Using MACE with MACE-MPA-0, we calculated the formation energy, volume per atom and density for 8 crystals of space group I4_1/amd. The table shows what came out.

| crystal | formation energy (eV/atom) | volume per atom (Å³) | density (g/cm³) |
|---|---|---|---|
| LuPO4 | −3.24 | 11.7 | 6.401 |
| LiAlO2 | −2.81 | 8.1 | 3.384 |
| LiGaO2 | −2.08 | 9.0 | 5.021 |
| Ti2N | −1.33 | 12.9 | 4.721 |
| TaW | −0.08 | 17.0 | 17.819 |
| NbBO4 | −2.65 | 9.2 | 5.049 |
| MgCu2O4 | −1.24 | 12.1 | 4.213 |
| LiInO2 | −1.85 | 11.4 | 5.623 |

The formation energy spans from −3.24 eV/atom for LuPO4 to −0.08 eV/atom for TaW. As a rule of thumb for this table, the formation energy is higher in crystals whose volume per atom is larger. The tendency does not hold everywhere. Compare LuPO4 and LiGaO2: the volume per atom is 11.7 Å³ for LuPO4 and 9.0 Å³ for LiGaO2, while the formation energy is −3.24 eV/atom for LuPO4 and −2.08 eV/atom for LiGaO2, so the formation energy of LuPO4 is lower. Replacing one element by heavier members of its group, LiAlO2 −2.81 eV/atom, LiGaO2 −2.08 eV/atom, LiInO2 −1.85 eV/atom, raises the formation energy each time.